The table lists formation energy, bulk modulus and Debye temperature for 12 crystals of space group Pm-3m. We compute all values with PET-OMAD-S in UPET.

```
crystal   formation energy (eV/atom)  bulk modulus (GPa)  elastic Debye temperature (K)
Sr4TeS3                       −2.011               46.44                          284.7
Sr3MgSe4                      −1.783               46.25                          272.2
Na3LiBr4                      −1.639               21.98                          227.2
Ti3GaN4                       −1.428              312.64                          866.3
Sr3SnTe4                      −1.366               36.85                          201.4
HfNb3CN3                      −1.247              279.09                          599.8
K8Se3S                        −1.087               17.72                          196.0
Zr3TaC4                       −0.911              235.67                          617.8
BaPb3Se4                      −0.888               45.58                          180.5
YPb3S4                        −0.884               62.30                          197.4
Ta3NbC4                       −0.676              298.70                          506.8
K4H3I                         −0.441               15.34                          234.8
```

We see a general tendency for a higher bulk modulus to go with a higher Debye temperature. Compare BaPb3Se4 with K4H3I: the bulk modulus of BaPb3Se4 is higher (45.58 GPa against 15.34 GPa), and still its Debye temperature is lower, at 180.5 K against 234.8 K. We split the table: 3 crystals contain carbon and average 574.8 K for the Debye temperature, the remaining ones 295.6 K.